The band gap, mean nearest-neighbour distance and density of 15 crystals that contain oxygen were calculated with SOGGA, using VASP 6.6.1, and are collected in the table. The mean atomic mass needs no calculation beyond the formula itself.

```
crystal           structure  band gap (eV)  mean nearest-neighbour distance (Å)  density (g/cm³)  mean atomic mass (u)
TiO2               I4_1/amd            2.1                                 1.93            3.914                 26.62
CaTiO3     cubic perovskite            1.9                                 2.08            3.990                 27.19
Zr2SiGeO8             I-4m2            4.7                                 1.76            5.041                 34.26
SrTiO3     cubic perovskite            1.8                                 2.11            5.179                 36.70
WS2O                 P4/mmm            0.0                                 2.11            5.353                 65.99
WSi3O8                 Immm            0.0                                 1.80            6.279                 33.01
TeO3                   R-3c            1.4                                 1.93            6.285                 43.90
WO3                  P6/mmm            0.6                                 1.90            6.406                 57.96
SnO2                 rutile            0.9                                 2.06            6.865                 50.24
CoO               rock salt            0.0                                 2.07            6.966                 37.47
WO3               ReO3 type            0.5                                 1.90            6.995                 57.96
Hf2SiGeO8             I-4m2            4.8                                 1.76            7.332                 48.81
CuWO4                   P-1            0.0                                 1.85            7.885                 51.90
LaTaO4                 P2/c            3.9                                 2.00            7.887                 63.98
TaInO4                 P2/c            3.6                                 1.96            8.265                 59.96
```

Averaged over the 5 crystals that contain tungsten, the band gap is 0.2 eV, against 2.5 eV for the rest. The band gap and the mean nearest-neighbour distance appear unrelated for these crystals.